### Calculated work function and density of states near the Fermi level of films with (11-20) faces

For 9 films with (11-20) faces, the work function and density of states near the Fermi level were calculated with SIESTA at the LDA level and are given in the table. The crystal structures had been relaxed with PBE before these calculations.

\begin{tabular}{lrrrr}
\hline
crystal & crystal structure & film & work function (eV) & DOS within 0.2 eV of the Fermi level (states/eV per atom) \\
\hline
AgW2(11-20) & CdI2 type & 6.9 Å & 4.916 & 0.937 \\
AuGe2SbTe5(11-20) & P3m1 & 8.5 Å & 4.793 & 0.431 \\
MoP(11-20) & WC type & 6.5 Å & 4.636 & 0.777 \\
TaSiC2(11-20) & P3m1 & 4.8 Å & 4.378 & 0.314 \\
Al7Cu(11-20) & R-3m & 4.3 Å & 4.176 & 0.396 \\
TiMoN2(11-20) & P-6m2 & 5.7 Å & 3.957 & 0.733 \\
NbN(11-20) & WC type & 8.9 Å & 3.928 & 0.555 \\
HfMoN2(11-20) & P-6m2 & 8.9 Å & 3.910 & 0.450 \\
TiWN(11-20) & P3m1 & 4.5 Å & 3.169 & 0.663 \\
\hline
\end{tabular}

No clear relation between the work function and the density of states near the Fermi level can be seen in this table. The largest work function in the table is that of AgW2(11-20), 4.916 eV, and the smallest is that of TiWN(11-20), 3.169 eV.